### Calculated density of states near the Fermi level, change in volume per atom and distance to the site's neighbours for point defects in crystals that contain aluminium

Calculated with r2SCAN+rVV10 in the unnamed code: density of states near the Fermi level, change in volume per atom and distance to the site's neighbours for 15 point defects in crystals that contain aluminium.

| crystal | crystal structure | defect | DOS within 0.4 eV of the Fermi level (states/eV per atom) | change in volume (%) | mean distance to neighbours (Å) |
|---|---|---|---|---|---|
| Al5GaAs3N3 | P3m1 | 20% Hg | 0.160 | 6.1 | 2.233 |
| AlRu | CsCl type | Bi-doped, cell of 32 atoms | 0.557 | 2.9 | 2.806 |
| Al2Pt | antifluorite | Sn-doped, cell of 48 atoms | 0.348 | 1.6 | 2.767 |
| Al3NiCuPt | R3m | Ge-doped, cell of 24 atoms | 0.411 | 1.2 | 2.738 |
| Al3Co | P4/mmm | Zn-doped, cell of 32 atoms | 0.432 | 1.1 | 2.606 |
| Al3Ni | Cmmm | 12.5% Pd | 0.398 | 1.0 | 2.747 |
| Y2AlSi2 | Immm | 10% Ga | 0.436 | 0.6 | 2.552 |
| AlFeCo2 | Heusler | Zn-doped, cell of 32 atoms | 0.453 | −0.1 | 2.454 |
| TaAl5Rh4 | P4/mmm | Co-doped, cell of 40 atoms | 0.284 | −0.2 | 2.579 |
| BaAl4 | I4/mmm | 2.08% Si | 0.253 | −0.3 | 2.642 |
| Li5Al4 | C2/m | Ge-doped, cell of 72 atoms | 0.141 | −0.3 | 2.922 |
| ThAl2 | cubic Laves | Zn-doped, cell of 24 atoms | 0.756 | −0.3 | 2.809 |
| Ti3AlC2 | P6_3/mmc | V-doped, cell of 48 atoms | 0.297 | −0.7 | 1.997 |
| Al3In | R-3m | Ga-doped, −1.5% biaxial strain in the (111) plane, cell of 36 atoms | 0.383 | −0.8 | 2.878 |
| Al5Mo | P6_322 | 25% Mn | 0.217 | −1.7 | 2.724 |

Distance to the site's neighbours spans from 1.997 Å for V-doped Ti3AlC2 to 2.922 Å for Ge-doped Li5Al4. No clear relation between distance to the site's neighbours and change in volume per atom shows in this table. Similar distance to the site's neighbours, different change in volume per atom: Bi-doped AlRu at 2.806 Å and 2.9 %, Zn-doped ThAl2 at 2.809 Å and −0.3 %.